For this part of the report, 8 films that contain selenium were calculated with PBEsol in ABINIT 10.8.3, and their minimum direct gap and electron affinity are given in the table.

| crystal | crystal structure | film | minimum direct gap (eV) | electron affinity (eV) |
|---|---|---|---|---|
| Hg5TeSe2S2(100) | Imm2 | 6.5 Å | 0.5 | 4.6 |
| Ti3Sn3Se2S10(110) | – | 8 Å, Se at the surface | 0.6 | 5.5 |
| ZnHg4Se5(11-20) | R3m | 8.5 Å | 0.7 | 4.7 |
| Ti2SeO3(101) | – | 10 Å, Se at the surface | 0.9 | 5.5 |
| Hg2SeS(11-20) | P3m1 | 4.3 Å | 1.5 | 4.1 |
| BaTiAg2Se4(001) | I222 | 4.2 Å | 1.6 | 4.0 |
| CdSe(110) | zinc blende | 4.3 Å | 1.9 | 3.8 |
| Be4CdSe2S3(11-20) | R3m | 3.6 Å | 3.2 | 3.2 |

Crystals with a larger minimum direct gap tended to have a smaller electron affinity. This did not hold for Ti2SeO3(101) and Hg5TeSe2S2(100). The minimum direct gap of Ti2SeO3(101) was larger, 0.9 eV against 0.5 eV, yet its electron affinity was larger, 5.5 eV against 4.6 eV. The mean electron affinity was 5.0 eV for the 3 crystals that contain titanium and 4.1 eV for the remaining ones.